Consider the 8 films with (110) faces in the table below, whose surface energy and work function have been obtained from LDA calculations run in VASP.

| crystal | crystal structure | film | surface energy (J/m²) | work function (eV) |
|---|---|---|---|---|
| SrSi2(110) | I4_1/amd | 4.6 Å | 0.8 | 3.23 |
| Au(110) | fcc | 5.7 Å | 1.4 | 5.38 |
| Ti2Ag(110) | I4/mmm | 8.1 Å | 2.2 | 4.14 |
| MnRh(110) | CsCl type | 4.2 Å | 2.4 | 5.01 |
| NiCu(110) | P4/mmm | 10.3 Å | 2.5 | 5.25 |
| NbP(110) | I4_1md | 8.2 Å | 2.6 | 4.21 |
| Ta2Nb4C3(110) | C2/m | 5.9 Å | 3.4 | 3.90 |
| W2Mo(110) | Cmme | 5.1 Å | 3.6 | 4.54 |

The surface energy ranges from 0.8 J/m² for SrSi2(110) up to 3.6 J/m² for W2Mo(110). In this set of crystals, knowing the surface energy tells us little about the work function.